### How films with (11-20) faces compare in surface energy, work function and density of states near the Fermi level

Using GPAW and PBEsol, we calculated the surface energy, work function and density of states near the Fermi level for 8 films with (11-20) faces, and the table shows the results.

```
crystal,crystal structure,film,surface energy (J/m²),work function (eV),DOS within 0.2 eV of the Fermi level (states/eV per atom)
VWCN(11-20),R3m,4.5 Å,2.699,4.652,0.56
GaInTe2(11-20),R-3m,8.5 Å,0.320,4.604,0.39
NiRu2(11-20),P-3m1,5.3 Å,2.937,4.616,1.45
NbMnAs2(11-20),P-3m1,3.4 Å,1.177,4.994,0.53
Mn2Co2SiGe(11-20),P-6m2,7.9 Å,2.147,4.813,0.88
NbSiC2(11-20),R3m,8.0 Å,1.955,4.042,0.29
Nb2AlC(11-20),P6_3/mmc,6.2 Å,2.884,3.643,0.72
VAl(11-20),WC type,4.1 Å,1.961,4.111,0.98
```

Of all the crystals here, NiRu2(11-20) has the highest surface energy (2.937 J/m²) and GaInTe2(11-20) the lowest (0.320 J/m²). The density of states near the Fermi level generally follows the surface energy. Crystals with a higher surface energy mostly show a higher density of states near the Fermi level, even if not all of them do.

Not every crystal fits. VWCN(11-20) has a surface energy of 2.699 J/m² and VAl(11-20) one of 1.961 J/m², so the surface energy of VWCN(11-20) is higher. Yet the density of states near the Fermi level of VWCN(11-20) is lower: 0.56 states/eV per atom against 0.98 states/eV per atom. On average, the surface energy is 2.513 J/m² for the 3 crystals that contain carbon and 1.708 J/m² for the others. With 2.937 J/m² and 2.884 J/m², NiRu2(11-20) and Nb2AlC(11-20) are almost twins in surface energy. Their density of states near the Fermi level is another matter: 1.45 states/eV per atom for NiRu2(11-20), 0.72 states/eV per atom for Nb2AlC(11-20).